Calculated mean nearest-neighbour distance and formation energy for crystals of four elements

We calculated the mean nearest-neighbour distance and formation energy of 11 crystals of four elements with PBEsol, using VASP 6.6.1. The results are listed below.

```
crystal     structure  mean nearest-neighbour distance (Å)  formation energy (eV/atom)
LiZr2BiO6        C2/m                                 2.00                       -2.57
HfTi2MoSi4       Pmm2                                 2.57                       -0.48
LiGa3Hg3Bi       P4mm                                 2.88                       -0.06
In2NiAg2Au       P3m1                                 2.71                       -0.05
La2MgBiO6         R-3                                 2.15                       -2.59
SrCaAsI          Pmm2                                 2.92                       -1.15
Ba2LaCu3O6     P4/mmm                                 2.10                       -1.95
La2ScNiO6      P4/mmm                                 2.07                       -2.86
TaNbAg2O6         R-3                                 2.06                       -1.99
Y2Sc5AlN8        C222                                 2.22                       -1.82
MgScTe2I        I-4m2                                 2.82                       -0.88
```

SrCaAsI has the largest mean nearest-neighbour distance in the table, 2.92 Å, and LiZr2BiO6 has the smallest mean nearest-neighbour distance, 2.00 Å. Compared pair by pair, the crystal whose mean nearest-neighbour distance is larger usually has the higher formation energy too. SrCaAsI and In2NiAg2Au run counter to this tendency. The mean nearest-neighbour distance of SrCaAsI (2.92 Å) exceeds that of In2NiAg2Au (2.71 Å), whereas the formation energy of SrCaAsI (-1.15 eV/atom) is lower than that of In2NiAg2Au (-0.05 eV/atom).